# Point defects in crystals that contain nitrogen, computed change in volume per atom, maximum gap near the Fermi level and distance to the site's neighbours

This table holds change in volume per atom, maximum gap near the Fermi level and distance to the site's neighbours for 10 point defects in crystals that contain nitrogen, all calculated in VASP at the PBEsol level.

| crystal | crystal structure | defect | change in volume (%) | max. gap near the Fermi level (eV) | mean distance to neighbours (Å) |
|---|---|---|---|---|---|
| Ga3AlN4 | P3m1 | 12.5% C | 1.80 | 1.017 | 1.999 |
| Y2ScInN4 | R3m | 6.25% C | 0.72 | 0.627 | 2.359 |
| Al5GaP3N3 | Cm | C-doped, cell of 36 atoms | 0.41 | 0.203 | 1.966 |
| SrC2S2N2 | C2/c | Y-doped, cell of 28 atoms | -4.33 | 2.966 | 2.381 |
| ScGaN2 | P-4m2 | 12.5% O | 1.13 | 1.702 | 2.100 |
| GaAl3N4 | P-43m | 25% C | 4.29 | 1.670 | 1.963 |
| YScAlN3 | P3m1 | Pb-doped, cell of 24 atoms | 4.10 | 0.480 | 2.285 |
| ScInN2 | P3m1 | Ti-doped, cell of 36 atoms | -1.31 | 0.866 | 2.177 |
| Al6GaN7 | R3m | 16.7% Si | -1.26 | 1.704 | 1.838 |
| GaN | wurtzite | 12.5% Si | -0.29 | 1.952 | 1.794 |

Sorting by maximum gap near the Fermi level gives no recognisable pattern in distance to the site's neighbours. Distance to the site's neighbours ranges from 1.794 Å for GaN with 12.5% Si to 2.381 Å for Y-doped SrC2S2N2.